**Films with (11-20) faces that contain nitrogen and their ionisation energy, electron affinity and band gap**

For 11 films with (11-20) faces that contain nitrogen I have computed the ionisation energy, electron affinity and band gap with r2SCAN, using VASP 6.6.1. The results are collected in the table below. The crystal structures used here had previously been relaxed with PBEsol.

| crystal | crystal structure | film | ionisation energy (eV) | electron affinity (eV) | band gap (eV) |
|---|---|---|---|---|---|
| GaInN2(11-20) | – | 7 Å, Ga at the surface | 5.90 | 4.69 | 1.210 |
| InN(11-20) | wurtzite | 7.1 Å | 5.53 | 4.77 | 0.753 |
| InAlN2(11-20) | – | 8 Å, In at the surface | 5.47 | 4.07 | 1.404 |
| AlBN2(11-20) | P3m1 | 8.6 Å | 5.30 | 2.17 | 3.131 |
| B4PN3(11-20) | P3m1 | 4.0 Å | 5.22 | 4.69 | 0.529 |
| B2PN(11-20) | P3m1 | 8.6 Å | 4.80 | 3.75 | 1.049 |
| GaInSbN(11-20) | P3m1 | 7.8 Å | 4.69 | 4.42 | 0.265 |
| Ga2In2SbAsN2(11-20) | – | 7 Å, Sb at the surface | 4.54 | 4.30 | 0.232 |
| ScGaN2(11-20) | P3m1 | 10.1 Å | 4.50 | 2.18 | 2.317 |
| Sc2Al5Ga3N10(11-20) | – | 8 Å, Sc at the surface | 4.49 | 1.76 | 2.732 |
| Y2ScBiN4(11-20) | – | 8 Å, Bi at the surface | 3.15 | 1.54 | 1.609 |

The ionisation energy ranges from 3.15 eV for Y2ScBiN4(11-20) to 5.90 eV for GaInN2(11-20). A larger electron affinity goes, in most cases, with a higher ionisation energy. I note an exception in Ga2In2SbAsN2(11-20) and AlBN2(11-20). Although Ga2In2SbAsN2(11-20) has a larger electron affinity (4.30 eV) than AlBN2(11-20) (2.17 eV), its ionisation energy of 4.54 eV is lower than the 5.30 eV found for AlBN2(11-20). I have separated the 3 crystals that contain scandium from the rest. Their mean ionisation energy is 4.05 eV, against 5.18 eV for the others.